# The mean nearest-neighbour distance and surface energy of films with (11-20) faces that contain carbon

The table below lists the mean nearest-neighbour distance and surface energy of 18 films with (11-20) faces that contain carbon, as calculated with PET-MAD-S 1.6 in UPET 0.3.1.

| crystal | crystal structure | film | mean nearest-neighbour distance (Å) | surface energy (J/m²) |
|---|---|---|---|---|
| TaVC2(11-20) | R-3m | 9.2 Å | 2.05 | 3.5 |
| GeSiC2(11-20) | R3m | 4.7 Å | 1.66 | 1.9 |
| SiPbC2(11-20) | R3m | 10.2 Å | 1.95 | 1.0 |
| TiW2CN2(11-20) | P-6m2 | 5.7 Å | 2.06 | 3.3 |
| Ge2Sn3C(11-20) | P3m1 | 6.1 Å | 2.37 | 0.5 |
| TaMoCN(11-20) | P-6m2 | 7.3 Å | 2.06 | 2.8 |
| TaGaC2(11-20) | R3m | 5.2 Å | 1.97 | 2.1 |
| MoC(11-20) | WC type | 10.2 Å | 2.13 | 3.5 |
| Ga2CS(11-20) | R3m | 7.0 Å | 2.02 | 1.1 |
| ZrWC(11-20) | P3m1 | 7.9 Å | 2.12 | 2.9 |
| Si3SnC4(11-20) | P3m1 | 8.0 Å | 1.87 | 2.2 |
| TiTa3C3(11-20) | R3m | 6.1 Å | 2.06 | 3.7 |
| ScVC2(11-20) | R-3m | 6.1 Å | 1.99 | 2.5 |
| TaC(11-20) | WC type | 4.5 Å | 2.11 | 3.0 |
| VWCN(11-20) | R3m | 4.6 Å | 2.01 | 2.7 |
| Ge2PbC(11-20) | P-6m2 | 9.8 Å | 2.12 | 0.8 |
| Ti2GaC(11-20) | P6_3/mmc | 6.1 Å | 2.19 | 2.5 |
| Si3C(11-20) | R3m | 4.9 Å | 1.96 | 1.2 |

The mean nearest-neighbour distance ranged from 1.66 Å for GeSiC2(11-20) to 2.37 Å for Ge2Sn3C(11-20). Within this table, the mean nearest-neighbour distance showed no consistent dependence on the surface energy.